Using the unnamed code and PBE, we calculated the formation energy, density and mean nearest-neighbour distance for 14 crystals that contain indium, and the table shows the results. Mean atomic masses need no calculations of this kind, since the formula fixes them.

```
crystal      structure  formation energy (eV/atom)  density (g/cm³)  mean atomic mass (u)  mean nearest-neighbour distance (Å)
Li5In3O4            P2                     -1.2950              3.8                  36.9                                1.895
ScGaInN3          I4mm                     -0.4210              6.2                  45.3                                2.121
YIn2N3            Cmcm                     -0.3831              6.3                  60.1                                2.209
AlIn5P3N3         P31m                      0.0080              5.1                  61.3                                2.225
CuInS2        P6_3/mmc                     -0.3922              4.3                  60.6                                2.265
Li3InB           Pm-3m                      0.3308              3.0                  29.3                                2.345
In4As2PN            Cm                     -0.0491              5.5                  81.8                                2.410
AlInB2Sb4        P-4m2                      0.3359              5.4                  81.3                                2.469
Al3Ga2InAs6         P1                     -0.3831              4.4                  65.4                                2.490
In3Cu5           P-6m2                      0.0735              8.3                  82.8                                2.566
InAgSe2          I-42d                     -0.4235              5.5                  95.2                                2.653
In3Sb2As        C222_1                     -0.1515              5.4                 110.5                                2.755
GaIn2BiSb2          Cm                     -0.0750              5.9                 125.3                                2.778
InTlPb2I6         Amm2                     -0.7431              5.7                 149.5                                3.304
```

Look down the table and a trend appears: crystals whose mean nearest-neighbour distance is larger usually have a mean atomic mass that is higher. Not every crystal fits. Li3InB has a mean nearest-neighbour distance of 2.345 Å and YIn2N3 one of 2.209 Å, so the mean nearest-neighbour distance of Li3InB is larger. Yet the mean atomic mass of Li3InB is lower: 29.3 u against 60.1 u. Of all the crystals here, InTlPb2I6 has the largest mean nearest-neighbour distance (3.304 Å) and Li5In3O4 the smallest (1.895 Å).